Calculated values: minimum direct gap, ionisation energy and electron affinity of single layers

Listed here are 9 single layers together with their minimum direct gap, ionisation energy and electron affinity. All values were obtained from HSE06 calculations carried out in the unnamed code. Before these calculations, all structures had been relaxed using PBE.

| crystal | minimum direct gap (eV) | ionisation energy (eV) | electron affinity (eV) |
|---|---|---|---|
| GeSeS | 0.8 | 6.31 | 5.67 |
| SnBi2Te4 | 1.3 | 5.45 | 4.34 |
| ZrSeS | 1.4 | 6.43 | 5.17 |
| Sc2SnTe4 | 1.6 | 5.54 | 4.43 |
| SnSeS | 1.7 | 6.75 | 5.20 |
| ZnSn2O3 | 3.1 | 5.49 | 2.52 |
| ZnGe2O3 | 3.1 | 5.42 | 2.37 |
| ZnPb2O3 | 3.3 | 5.00 | 1.75 |
| V2O5 | 4.0 | 9.90 | 6.23 |

In most cases, a crystal with a larger electron affinity than another also has the higher ionisation energy of the two. Compared with ZrSeS, GeSeS has a larger electron affinity (5.67 eV versus 5.17 eV) but a lower ionisation energy (6.31 eV versus 6.43 eV), contrary to the general pattern. Values of the ionisation energy extend from 9.90 eV in the case of V2O5 to 5.00 eV in the case of ZnPb2O3.